# Crystals that contain mercury: maximum zone-centre phonon frequency without LO shift, volume per atom and bulk modulus

For 12 crystals that contain mercury I calculated maximum zone-centre phonon frequency without LO shift, volume per atom and bulk modulus with PET-MAD-S 1.6. The runs were done in UPET, and the results are in the table.

```
crystal      structure  max. phonon at Γ, no LO shift (cm⁻¹)  volume per atom (Å³)  bulk modulus (GPa)
MgCd2HgTe4        Amm2                                 251.3                34.868                37.7
MgHgS2            P3m1                                 327.2                24.432                55.9
ZnHg2N2         I4/mmm                                 639.0                15.220                90.9
MgCdHgS3          P3m1                                 357.5                24.743                57.4
Zn2CdHgTe4          Cm                                 175.2                31.809                42.4
Hg4Te3Se         P-4m2                                 143.2                34.070                39.9
Hg2GeSnBi3P         P1                                 314.5                32.760                33.3
Zn5HgTe5Se        P3m1                                 216.2                28.635                46.6
MgHg3S4           Amm2                                 331.0                25.258                55.1
Cd4Hg3Te6Se        R3m                                 175.2                34.429                39.3
Hg3NF3           Pm-3m                                 316.2                15.981                94.8
ZnHgS2          P4/mmm                                 301.9                18.820                83.3
```

The maximum zone-centre phonon frequency without LO shift of ZnHg2N2 is the highest in the set (639.0 cm⁻¹), and that of Hg4Te3Se is the lowest (143.2 cm⁻¹). In most cases, the crystal with the higher maximum zone-centre phonon frequency without LO shift has the smaller volume per atom. The tendency breaks for MgCdHgS3 and Hg3NF3. Although the maximum zone-centre phonon frequency without LO shift of MgCdHgS3 (357.5 cm⁻¹) is higher than that of Hg3NF3 (316.2 cm⁻¹), the volume per atom of MgCdHgS3 (24.743 Å³) is larger than that of Hg3NF3 (15.981 Å³).